Here are the elastic constant C33 and Debye temperature for 13 crystals that contain titanium. All values were calculated with CHGNet 0.3.0, using the chgnet package.

```
crystal             C33 (GPa)  elastic Debye temperature (K)
TiO2 (rutile)             388                            708
La2TiBiO6 (R3)             82                            205
LiTiO2 (P4/mmm)           421                            590
Ba2TiO4 (I4/mmm)          123                            362
Ca2TiGeO6 (P4/mmm)        305                            697
Ti2CdNiO6 (R3)            156                            427
MgTi2NiO6 (R3)            192                            555
Hf2TiNbO8 (P-42m)         355                            378
Ti2FeRuO6 (R3)            146                            313
La2TiNiO6 (P4/mmm)        262                            413
TiNiO3 (R-3)              186                            513
SrTiAl2O6 (P4/mmm)        389                            693
La2TiFeO6 (P4/mmm)        268                            437
```

There is a general tendency for the elastic constant C33 and the Debye temperature to rise together, though not in every case. Hf2TiNbO8 and MgTi2NiO6 go against this. The elastic constant C33 of Hf2TiNbO8 is higher (355 GPa against 192 GPa), but its Debye temperature is lower than that of MgTi2NiO6 (378 K against 555 K). The lowest Debye temperature belongs to La2TiBiO6, at 205 K. The highest belongs to TiO2, at 708 K.